## Calculated refractive index and mean nearest-neighbour distance of crystals of space group Amm2

The following table reports the refractive index and mean nearest-neighbour distance of 14 crystals of space group Amm2. All values were computed at the PBE level with Quantum ESPRESSO.

```
crystal,long-wavelength refractive index,mean nearest-neighbour distance (Å)
WMoO6,2.369,1.797
CsRbSr2Cl6,1.600,3.002
Ba2HfTiO6,2.219,2.141
Ba2ZrTiO6,2.248,2.139
Al4As3P,3.033,2.436
Al2Ga2AsP3,3.143,2.393
Al4AsP3,2.913,2.395
BaTiO3,2.353,2.066
CaTiO3,2.339,1.968
SrTiO3,2.413,2.055
BaTi2PbO6,2.479,2.022
MgZn3O4,2.031,1.967
PbTiO3,2.627,1.981
BaCaTi2O6,2.369,2.022
```

Of all entries, Al2Ga2AsP3 shows the highest refractive index, 3.143, and CsRbSr2Cl6 the lowest, 1.600. We find no systematic dependence of the refractive index on the mean nearest-neighbour distance among these crystals. Those 3 crystals that contain phosphorus show a mean refractive index of 3.030, whereas the others show 2.277.

Calculations of this kind do not establish whether all of these crystals can be made, and some of them exist only on paper.